Crystals of two elements: density and mean nearest-neighbour distance

Here are the calculated density and mean nearest-neighbour distance of 8 crystals of two elements. Method: LDA, run in VASP 6.6.1. The mean atomic mass is not a calculated result. It follows from the formula.

<table>
<tr><th>crystal</th><th>mean atomic mass (u)</th><th>density (g/cm³)</th><th>mean nearest-neighbour distance (Å)</th></tr>
<tr><td>Ge9C (R3m)</td><td>66.6</td><td>5.49</td><td>2.2937</td></tr>
<tr><td>SnO2 (P3_121)</td><td>50.2</td><td>5.69</td><td>1.9474</td></tr>
<tr><td>PdS (P4_2/mmc)</td><td>69.2</td><td>6.39</td><td>2.2949</td></tr>
<tr><td>LaCu5 (P6/mmm)</td><td>76.1</td><td>8.60</td><td>2.5488</td></tr>
<tr><td>Nb3Cu4 (I4/mmm)</td><td>76.1</td><td>9.04</td><td>2.5776</td></tr>
<tr><td>Nb5Mo3 (R32)</td><td>94.0</td><td>9.26</td><td>2.6192</td></tr>
<tr><td>FePd (P4/mmm)</td><td>81.1</td><td>10.57</td><td>2.6176</td></tr>
<tr><td>Fe2Pd3 (R-3m)</td><td>86.2</td><td>10.90</td><td>2.5313</td></tr>
</table>

In mean nearest-neighbour distance, SnO2 sits at the bottom with 1.9474 Å. Nb5Mo3 sits at the top with 2.6192 Å. Where the mean nearest-neighbour distance is larger, the mean atomic mass is usually higher too. The trend fails for Nb3Cu4 and Fe2Pd3. Nb3Cu4 has the larger mean nearest-neighbour distance of the two, 2.5776 Å against 2.5313 Å. Still, its mean atomic mass is lower, at 76.1 u against 86.2 u.